This memo collects calculated net spin moments per atom for 9 crystals that contain oxygen. The calculations were run with r2SCAN in GPAW. The calculations were performed on crystal structures previously relaxed with PBE. No calculation was needed for the mean atomic mass, since it follows from the formula.

| crystal | structure | mean atomic mass (u) | net moment per atom (μB) |
|---|---|---|---|
| Cr2TeO6 | P4_2/mnm | 36.4 | 0.7 |
| LiMnO2 | P-1 | 23.5 | 0.0 |
| ScTiFe2O6 | R3 | 30.1 | 0.9 |
| ScFeO3 | R32 | 29.8 | 1.0 |
| La2AlCoO6 | P4/mmm | 46.0 | 0.2 |
| Cu2HgSnO4 | I-42m | 63.8 | 0.0 |
| LiMoP2O8 | P3 | 24.4 | 0.1 |
| CoP2O6 | C2/c | 24.1 | 0.3 |
| NiSbO3 | R3 | 45.7 | 0.0 |

No consistent pattern links the net spin moment per atom to the mean atomic mass here.